The table lists 19 crystals of space group Pmma. For each one it gives the formation energy and volume per atom. All values were calculated with r2SCAN in the unnamed code.

| crystal | formation energy (eV/atom) | volume per atom (Å³) |
|---|---|---|
| SrCaGe2O6 | -2.4293 | 10.698 |
| ZnCdGeO4 | -1.5457 | 11.666 |
| Co2CuGe2 | -0.0702 | 12.578 |
| ZnCdSnO4 | -1.6150 | 12.819 |
| ZnCdPbO4 | -1.2652 | 13.544 |
| LaHfNO2 | -2.9935 | 14.120 |
| Pt2SiGe | -0.4721 | 15.293 |
| InCu3O2 | -0.4643 | 15.439 |
| HfTiSiGe | -0.4430 | 16.783 |
| NbVO4 | -2.6233 | 17.634 |
| ZrTiTa2W2 | 0.1620 | 17.960 |
| ZrHfSiGe | -0.5326 | 18.509 |
| InAu3O2 | -0.1342 | 19.242 |
| HfSnO4 | -2.5805 | 20.318 |
| In3Ru2Pb | 0.0055 | 21.690 |
| ThLaZn4 | -0.3296 | 21.959 |
| Sr6GeSnO2 | -1.6397 | 26.470 |
| NbVS4 | -0.8093 | 27.376 |
| NbVSe4 | -0.5647 | 36.982 |

There is no obvious pattern between the volume per atom and the formation energy in these data. Take the series ZnCdGeO4 -1.5457 eV/atom, ZnCdSnO4 -1.6150 eV/atom, ZnCdPbO4 -1.2652 eV/atom. One element goes down its group, but the formation energy follows no steady direction.